The table holds calculated elastic constant C11, longitudinal speed of sound, elastic constant C13 and transverse speed of sound. It covers 8 crystals of space group P3m1. The calculations used AM05 in SIESTA 5.4.2.

<table>
<tr><th>crystal</th><th>C11 (GPa)</th><th>longitudinal speed of sound (km/s)</th><th>C13 (GPa)</th><th>transverse speed of sound (km/s)</th></tr>
<tr><td>MgZnO2</td><td>205.1</td><td>6.623</td><td>99.2</td><td>3.16</td></tr>
<tr><td>Zn6Se5S</td><td>106.4</td><td>4.526</td><td>47.9</td><td>2.22</td></tr>
<tr><td>Zn2HgS3</td><td>101.9</td><td>4.291</td><td>43.6</td><td>2.18</td></tr>
<tr><td>Zn2TeSe</td><td>93.6</td><td>4.098</td><td>39.1</td><td>2.08</td></tr>
<tr><td>TiHgN2</td><td>184.8</td><td>4.665</td><td>89.9</td><td>1.94</td></tr>
<tr><td>CdCuS2</td><td>82.2</td><td>4.234</td><td>53.0</td><td>1.76</td></tr>
<tr><td>Cd2TeSe</td><td>63.3</td><td>3.342</td><td>33.8</td><td>1.53</td></tr>
<tr><td>Hg4Se3S</td><td>71.8</td><td>3.013</td><td>39.9</td><td>1.28</td></tr>
</table>

Of all entries, MgZnO2 has the highest elastic constant C13: 99.2 GPa. At the other end is Cd2TeSe, with 33.8 GPa. As a rule, the longitudinal speed of sound is higher where the elastic constant C13 is higher. The rule is not strict. Compare CdCuS2 and Zn6Se5S. The elastic constant C13 of CdCuS2 is higher: 53.0 GPa against 47.9 GPa. But its longitudinal speed of sound is lower: 4.234 km/s against 4.526 km/s. Of the crystals listed, 4 contain selenium. Mean elastic constant C13: 40.2 GPa. Mean for the remainder: 71.4 GPa.